The following values of mean nearest-neighbour distance, work function and density of states near the Fermi level for 11 films with (101) faces are calculated, not measured. The calculations used LDA as implemented in CP2K.

| crystal | crystal structure | film | mean nearest-neighbour distance (Å) | work function (eV) | DOS within 0.2 eV of the Fermi level (states/eV per atom) |
|---|---|---|---|---|---|
| TlNi2S2(101) | – | 7 Å, S at the surface | 2.27 | 4.94 | 1.0 |
| ScCo2Sn3(101) | – | 8 Å, Sc at the surface | 2.53 | 4.05 | 0.8 |
| Cu3SO2(101) | – | 8 Å, S at the surface | 1.93 | 5.44 | 0.5 |
| CuO(101) | – | 8 Å, O at the surface | 1.85 | 5.79 | 0.7 |
| ZrGeSb(101) | P4/nmm | 13.8 Å | 2.77 | 4.81 | 0.4 |
| CoSn2(101) | – | 8 Å, Sn at the surface | 2.56 | 4.61 | 0.7 |
| Co2SiSn3(101) | – | 8 Å, Si at the surface | 2.43 | 4.77 | 0.7 |
| Co2Sn3Bi(101) | – | 8 Å, Bi at the surface | 2.58 | 4.38 | 0.8 |
| Cu3SeO2(101) | – | 8 Å, Se at the surface | 1.96 | 5.03 | 0.5 |
| CoNiSi4(101) | P4/mmm | 12.3 Å | 2.27 | 5.02 | 0.3 |
| TlNi2TeS(101) | – | 7 Å, Te at the surface | 2.35 | 4.49 | 1.0 |

The largest mean nearest-neighbour distance here belongs to ZrGeSb(101) (2.77 Å), and the smallest to CuO(101) (1.85 Å). Crystals with a larger work function generally have a smaller mean nearest-neighbour distance, though not without exception. Compare ZrGeSb(101) and ScCo2Sn3(101): the work function is larger for ZrGeSb(101) (4.81 eV as opposed to 4.05 eV), yet the mean nearest-neighbour distance of ZrGeSb(101) is larger, at 2.77 Å against 2.53 Å.